# Computed Fermi velocities in crystals of two elements

The table lists the Fermi velocities of 7 crystals of two elements, calculated with revPBE in FLEUR. Before these calculations, the structures were relaxed with a different method, PBEsol. The mean atomic mass in the table is not a result of the calculations but follows directly from the chemical formula.

```
crystal   structure  mean atomic mass (u)  mean Fermi velocity (×10⁵ m/s)
NiPt        WC type                 126.9                           2.510
TiTa      CsCl type                 114.4                           3.650
CuSe       P4_2/mmc                  71.3                           7.491
ScBr2      fluorite                  68.3                           1.270
NiCu        WC type                  61.1                           3.481
FeNi3    Cu3Au type                  58.0                           3.054
VB             Cmcm                  30.9                           4.019
```

The highest Fermi velocity in the table belongs to CuSe (7.491 ×10⁵ m/s), the lowest to ScBr2 (1.270 ×10⁵ m/s). There is no obvious connection here between the Fermi velocity and the mean atomic mass.